This data set lists the minimum optical phonon frequency and product of resistivity and mean free path of 11 crystals of space group P3m1. All values were calculated with r2SCAN in the unnamed plane-wave code.

<table>
<tr><th>crystal</th><th>min. optical phonon at Γ (cm⁻¹)</th><th>resistivity × mean free path (×10⁻¹⁶ Ω m²)</th></tr>
<tr><td>AgRhIr2</td><td>64.0</td><td>6.0</td></tr>
<tr><td>CuAgRhIr</td><td>54.1</td><td>7.8</td></tr>
<tr><td>Al2RhIr</td><td>64.5</td><td>8.1</td></tr>
<tr><td>AlCuAgIr</td><td>59.8</td><td>9.6</td></tr>
<tr><td>Al2CuAg</td><td>71.1</td><td>11.8</td></tr>
<tr><td>HfWN</td><td>104.7</td><td>13.0</td></tr>
<tr><td>TaWGe</td><td>87.3</td><td>14.6</td></tr>
<tr><td>HfWCN</td><td>118.6</td><td>15.5</td></tr>
<tr><td>WMoSiC</td><td>168.5</td><td>16.3</td></tr>
<tr><td>Al3CoAg</td><td>147.8</td><td>16.7</td></tr>
<tr><td>Al3CuIr</td><td>144.5</td><td>16.8</td></tr>
</table>

Across the set, minimum optical phonon frequency ranges from 54.1 cm⁻¹ for CuAgRhIr to 168.5 cm⁻¹ for WMoSiC. There is a broad tendency for a larger product of resistivity and mean free path to go with a higher minimum optical phonon frequency. The trend does not hold for Al3CuIr and WMoSiC. Although Al3CuIr has the larger product of resistivity and mean free path of the two (16.8 ×10⁻¹⁶ Ω m² versus 16.3 ×10⁻¹⁶ Ω m²), its minimum optical phonon frequency of 144.5 cm⁻¹ is lower than that of WMoSiC (168.5 cm⁻¹).